### Calculated bulk modulus and volume per atom of crystals that contain selenium

Calculations with PET-MAD-S 1.6 in UPET were carried out for 9 crystals that contain selenium. The resulting bulk modulus and volume per atom are summarized in the table.

```
crystal      structure  bulk modulus (GPa)  volume per atom (Å³)
AlCuSeS            P-4                  74                19.919
NaSc2AgSe4      P4/mmm                  81                21.535
Cd6Te3Se2S        C2/m                  59                25.009
In6Se7          P2_1/m                  39                26.264
Hg3SnTe2Se2       Pmmm                  53                26.950
Mg2Zn3Te4Se       Imm2                  44                29.121
CdHgTeSe           R3m                  42                32.283
Cs3KSe6             Cm                  12                37.442
Cs4SeS4          P-43m                  15                37.788
```

The largest volume per atom in the table is found for Cs4SeS4 (37.788 Å³), and the smallest volume per atom for AlCuSeS (19.919 Å³). Crystals with a higher bulk modulus tend to have a smaller volume per atom. An exception to this tendency is provided by Mg2Zn3Te4Se and In6Se7: Mg2Zn3Te4Se has the higher bulk modulus of the two (44 GPa against 39 GPa), yet its volume per atom (29.121 Å³) is larger than that of In6Se7 (26.264 Å³).